**Table of mean nearest-neighbour distance and surface energy for films that contain carbon**

Listed below are 12 films that contain carbon with their mean nearest-neighbour distance and surface energy, calculated in VASP at the PBEsol level.

```json
[
  {"crystal": "CaC2(010)", "crystal structure": "C2/c", "film": "8.2 Å", "mean nearest-neighbour distance (Å)": 1.67, "surface energy (J/m²)": 0.9},
  {"crystal": "Y2MgC2(11-20)", "crystal structure": "P-6m2", "film": "3.7 Å", "mean nearest-neighbour distance (Å)": 2.36, "surface energy (J/m²)": 0.9},
  {"crystal": "Ti2CN(11-20)", "crystal structure": "R-3m", "film": "9.0 Å", "mean nearest-neighbour distance (Å)": 2.05, "surface energy (J/m²)": 3.5},
  {"crystal": "Nb2CS(11-20)", "crystal structure": "P6_3/mmc", "film": "4.9 Å", "mean nearest-neighbour distance (Å)": 2.22, "surface energy (J/m²)": 2.1},
  {"crystal": "Si3Ge2C(100)", "crystal structure": "Imm2", "film": "7.2 Å", "mean nearest-neighbour distance (Å)": 2.02, "surface energy (J/m²)": 1.2},
  {"crystal": "Si2GeC(100)", "crystal structure": "Pmn2_1", "film": "6.8 Å", "mean nearest-neighbour distance (Å)": 1.98, "surface energy (J/m²)": 1.3},
  {"crystal": "Hf4NbC5(110)", "crystal structure": "I4/mmm", "film": "6.9 Å", "mean nearest-neighbour distance (Å)": 2.23, "surface energy (J/m²)": 1.9},
  {"crystal": "TaNbC2(110)", "crystal structure": "P4/mmm", "film": "4.4 Å", "mean nearest-neighbour distance (Å)": 2.14, "surface energy (J/m²)": 1.9},
  {"crystal": "NbVCN(11-20)", "crystal structure": "P3m1", "film": "4.3 Å", "mean nearest-neighbour distance (Å)": 1.98, "surface energy (J/m²)": 3.0},
  {"crystal": "ZrSiC2(11-20)", "crystal structure": "R3m", "film": "8.2 Å", "mean nearest-neighbour distance (Å)": 1.94, "surface energy (J/m²)": 1.4},
  {"crystal": "TaC(001)", "crystal structure": "rock salt", "film": "6.7 Å", "mean nearest-neighbour distance (Å)": 2.15, "surface energy (J/m²)": 1.8},
  {"crystal": "ZrTaC2(110)", "crystal structure": "P4/mmm", "film": "4.6 Å", "mean nearest-neighbour distance (Å)": 2.19, "surface energy (J/m²)": 1.9}
]
```

Ordering the crystals by surface energy gives no recognisable order in the mean nearest-neighbour distance. Averaged over the 3 crystals that contain silicon, the surface energy is 1.3 J/m². For the remaining crystals it is 2.0 J/m².